Table of surface energy and mean nearest-neighbour distance for films that contain arsenic

Calculated surface energy and mean nearest-neighbour distance for 12 films that contain arsenic. Method: MACE-MPA-0. Code: MACE 0.3.16.

```
crystal	crystal structure	film	surface energy (J/m²)	mean nearest-neighbour distance (Å)
NiRhAs(100)	P4/nmm	5.3 Å	1.380	2.39
Hf4BiAsP2(11-20)	P-6m2	3.7 Å	1.152	2.59
FeAsSe(100)	P2_1/c	10.7 Å	1.049	2.31
LaPd2As2(100)	I4/mmm	8.7 Å	0.949	2.63
BaFe2As2(100)	I4/mmm	7.9 Å	0.930	2.56
BeSiAs2(110)	I-42d	11.3 Å	0.821	2.28
CsFe2As2(101)	I4/mmm	10.8 Å	0.612	2.56
Al2BSbAs2(100)	Imm2	3.9 Å	0.531	2.19
GaInAsN(11-20)	P3m1	5.7 Å	0.531	2.10
GaAs(11-20)	wurtzite	8.0 Å	0.510	2.46
InAs(110)	zinc blende	6.4 Å	0.491	2.65
Al3Ga2Sb4As(11-20)	R3m	6.4 Å	0.469	2.59
```

Mean nearest-neighbour distance runs from 2.10 Å for GaInAsN(11-20) up to 2.65 Å for InAs(110). Sorting by mean nearest-neighbour distance says little about surface energy here. LaPd2As2(100) and InAs(110) have nearly the same mean nearest-neighbour distance (2.63 Å and 2.65 Å). Their surface energies differ clearly: 0.949 J/m² and 0.491 J/m².